# Calculated lattice parameter c, density, density of states near the Fermi level and Fermi velocity for crystals with the hcp structure

The table below lists the lattice parameter c, density, density of states near the Fermi level and Fermi velocity of 8 crystals with the hcp structure, all calculated with PW91 in SIESTA. Volumes from PW91 tend to be a bit larger than measured ones, which makes the densities a bit too low.

```json
[
  {"crystal": "Ag", "c (Å)": 4.816, "density (g/cm³)": 9.89, "DOS within 0.2 eV of the Fermi level (states/eV per atom)": 0.29, "mean Fermi velocity (×10⁵ m/s)": 13.059},
  {"crystal": "Cd", "c (Å)": 5.471, "density (g/cm³)": 8.43, "DOS within 0.2 eV of the Fermi level (states/eV per atom)": 0.31, "mean Fermi velocity (×10⁵ m/s)": 12.144},
  {"crystal": "Na", "c (Å)": 6.023, "density (g/cm³)": 1.04, "DOS within 0.2 eV of the Fermi level (states/eV per atom)": 0.45, "mean Fermi velocity (×10⁵ m/s)": 11.050},
  {"crystal": "Ru", "c (Å)": 4.301, "density (g/cm³)": 12.12, "DOS within 0.2 eV of the Fermi level (states/eV per atom)": 0.83, "mean Fermi velocity (×10⁵ m/s)": 6.654},
  {"crystal": "Tc", "c (Å)": 4.412, "density (g/cm³)": 11.15, "DOS within 0.2 eV of the Fermi level (states/eV per atom)": 1.09, "mean Fermi velocity (×10⁵ m/s)": 5.054},
  {"crystal": "Rh", "c (Å)": 4.400, "density (g/cm³)": 12.04, "DOS within 0.2 eV of the Fermi level (states/eV per atom)": 1.75, "mean Fermi velocity (×10⁵ m/s)": 3.893},
  {"crystal": "Pt", "c (Å)": 4.772, "density (g/cm³)": 20.48, "DOS within 0.2 eV of the Fermi level (states/eV per atom)": 1.99, "mean Fermi velocity (×10⁵ m/s)": 3.569},
  {"crystal": "Sc", "c (Å)": 5.151, "density (g/cm³)": 3.06, "DOS within 0.2 eV of the Fermi level (states/eV per atom)": 2.00, "mean Fermi velocity (×10⁵ m/s)": 2.288}
]
```

Whichever crystal comes first by Fermi velocity comes last by density of states near the Fermi level, and the same holds for every place in between. Looking at the density of states near the Fermi level, the two ends are Sc (2.00 states/eV per atom) and Ag (0.29 states/eV per atom).